Using rev-vdW-DF2 in VASP 6.6.1, we calculated the density of states near the Fermi level and formation energy of 10 crystals that contain tin, and the results are collected in the table below. Unlike the other columns, the mean atomic mass was not calculated but simply read off the chemical formula.

```
crystal     structure  DOS within 0.2 eV of the Fermi level (states/eV per atom)  mean atomic mass (u)  formation energy (eV/atom)
CoSnCl6            R3                                                        0.8                 48.79                      -0.933
MnSnS3            R3m                                                        0.4                 53.97                      -0.550
MoSnSe2S2          Cm                                                        0.4                 72.79                      -0.379
MoSn2Se6         C2/m                                                        0.6                 89.69                      -0.313
HfVSnSe6         P3m1                                                        0.3                 91.33                      -0.742
MgGe2SnTe5       P3m1                                                        0.6                102.92                      -0.238
ReSnSe4         P-6m2                                                        0.6                103.47                      -0.042
CdGe2SnTe5       P3m1                                                        0.6                112.71                      -0.134
PdSn2          I4/mmm                                                        0.5                114.61                      -0.283
WSnTe3Se         P3m1                                                        0.4                127.39                      -0.022
```

WSnTe3Se has the highest formation energy in the table, -0.022 eV/atom, and CoSnCl6 the lowest formation energy, -0.933 eV/atom. Where the mean atomic mass is higher, the formation energy is usually higher as well. The comparison of HfVSnSe6 with MoSnSe2S2 goes against the trend. With 91.33 u to 72.79 u, HfVSnSe6 has the higher mean atomic mass, but with -0.742 eV/atom to -0.379 eV/atom, its formation energy is the lower of the two.